Minimum direct gap, elastic constant C44 and Young's modulus of crystals of four elements

The minimum direct gap, elastic constant C44 and Young's modulus below were calculated for 12 crystals of four elements with PBE, using the unnamed plane-wave code.

```
crystal      structure  minimum direct gap (eV)  C44 (GPa)  Young's modulus (GPa)
Li2TaSbO6          R-3                      3.3        119                 249.56
ZrTi2Pb3O9        P4mm                      2.9         27                  80.13
MgAlInO4           R3m                      2.7         70                 173.70
ZrTiPb2O6        Fm-3m                      2.5          2                  59.30
KLaZr2O6         Fm-3m                      2.5         68                 216.68
Mg2SiSnN4          I-4                      2.3        121                 196.22
ZnHgSiTe4          I-4                      1.1         21                  35.35
KBa4Bi3O        I4/mcm                      0.8         17                  37.12
AlGaAg2Se4         I-4                      0.6         23                  47.98
AlGaSeO6       P-42_1m                      0.6        117                 281.21
Li2ZnSeO        P4/mmm                      0.4         54                 113.00
Al3GaIn2As6       P3m1                      0.2         27                  83.36
```

Of all entries, Mg2SiSnN4 has the highest elastic constant C44 (121 GPa) and ZrTiPb2O6 the lowest elastic constant C44 (2 GPa). Crystals with a higher elastic constant C44 mostly have a higher Young's modulus as well. Mg2SiSnN4 goes against this: its elastic constant C44 is higher than that of AlGaSeO6 (121 GPa against 117 GPa), yet its Young's modulus is lower (196.22 GPa against 281.21 GPa). A further exception: with 21 GPa against 2 GPa, ZnHgSiTe4 has a higher elastic constant C44 than ZrTiPb2O6, yet a lower Young's modulus (35.35 GPa against 59.30 GPa).